Computed electron affinity and minimum direct gap of films with (11-20) faces that contain nitrogen

The table below lists electron affinity and minimum direct gap for 6 films with (11-20) faces that contain nitrogen, all calculated with PW91 in GPAW. For the structures, we relied on a prior relaxation with PBEsol.

| crystal | crystal structure | film | electron affinity (eV) | minimum direct gap (eV) |
|---|---|---|---|---|
| InN(11-20) | wurtzite | 5.3 Å | 4.83 | 0.412 |
| MgZnNF(11-20) | P-6m2 | 3.5 Å | 2.76 | 2.678 |
| Ga2PN(11-20) | P3m1 | 3.5 Å | 3.20 | 2.316 |
| ScGaN2(11-20) | P3m1 | 6.7 Å | 2.51 | 2.074 |
| Sc5Al3In2N10(11-20) | – | 8 Å, In at the surface | 3.41 | 0.474 |
| AlBN2(11-20) | P3m1 | 8.6 Å | 2.42 | 2.755 |

The electron affinity runs from 2.42 eV for AlBN2(11-20) up to 4.83 eV for InN(11-20). On the whole, a crystal with a larger electron affinity usually has a smaller minimum direct gap. The tendency does not hold for MgZnNF(11-20) and ScGaN2(11-20). The electron affinity is 2.76 eV for MgZnNF(11-20) and 2.51 eV for ScGaN2(11-20), while the minimum direct gap is 2.678 eV and 2.074 eV respectively, so the minimum direct gap of MgZnNF(11-20) is larger.